The table lists the defect formation energy and maximum shift of a host atom of 7 titanium vacancies, calculated with PET-OMat-S+D3(BJ) in UPET 0.3.1.

```
crystal     crystal structure                                      defect  defect formation energy (eV)  max. shift of a host atom (Å)
ZrTiS4                  P-3m1                Ti vacancy, cell of 23 atoms                           7.6                           0.09
TiSn2Se2S4              P-3m1                Ti vacancy, cell of 35 atoms                           7.2                           0.11
Ti2BrN2Cl                 R3m  Ti vacancy (site 2 of 2), cell of 23 atoms                          10.0                           0.12
SrTiO3                 I4/mcm                Ti vacancy, cell of 29 atoms                          14.9                           0.19
HfTi3O8                    P2  Ti vacancy (site 3 of 3), cell of 23 atoms                          15.4                           0.27
TiO2                     Pbcn                Ti vacancy, cell of 23 atoms                          15.1                           0.28
TiSiC2                    R3m                Ti vacancy, cell of 27 atoms                           7.0                           0.33
```

The Ti vacancy in TiSiC2 has the largest maximum shift of a host atom in the table, 0.33 Å, and the Ti vacancy in ZrTiS4 has the smallest maximum shift of a host atom, 0.09 Å. In this table the maximum shift of a host atom and the defect formation energy show no clear relation. For the 3 entries that contain oxygen, the mean maximum shift of a host atom comes to 0.25 Å. The other entries average 0.16 Å. Each defect is neutral, and its energy is taken relative to the pure elements, with which atoms are exchanged.